This table gives calculated values of the formation energy, minimum direct gap and volume per atom for 10 crystals that contain calcium. All calculations were carried out with PBE in GPAW 26.7.0.

| crystal | structure | formation energy (eV/atom) | minimum direct gap (eV) | volume per atom (Å³) |
|---|---|---|---|---|
| BaCaZr2O6 | Cmmm | −3.228 | 3.333 | 14.4 |
| CaTiO3 | P4mm | −3.081 | 2.952 | 12.7 |
| Ba3CaNb2O9 | P-3m1 | −2.955 | 2.930 | 15.1 |
| SrCaTiSnO6 | I-4 | −2.640 | 2.881 | 12.6 |
| CaMoSnO6 | P312 | −2.078 | 2.136 | 13.8 |
| CaNb2Sn3O9 | P-3m1 | −2.055 | 2.119 | 15.3 |
| Sr3CaSe4 | Cmmm | −2.044 | 2.224 | 30.1 |
| CaPbO2 | Pmma | −1.889 | 1.513 | 16.8 |
| CaTe | rock salt | −1.645 | 2.648 | 32.7 |
| Ca3BiN | Pm-3m | −1.012 | 0.425 | 23.8 |

Crystals with a larger minimum direct gap tend to have a lower formation energy, although the trend is not perfect. CaTe and CaNb2Sn3O9 go against this tendency. The minimum direct gap is larger for CaTe (2.648 eV) than for CaNb2Sn3O9 (2.119 eV), whereas the formation energy of CaTe, −1.645 eV/atom, is higher than that of CaNb2Sn3O9, −2.055 eV/atom. The highest formation energy here is that of Ca3BiN, −1.012 eV/atom, and the lowest is found for BaCaZr2O6, −3.228 eV/atom.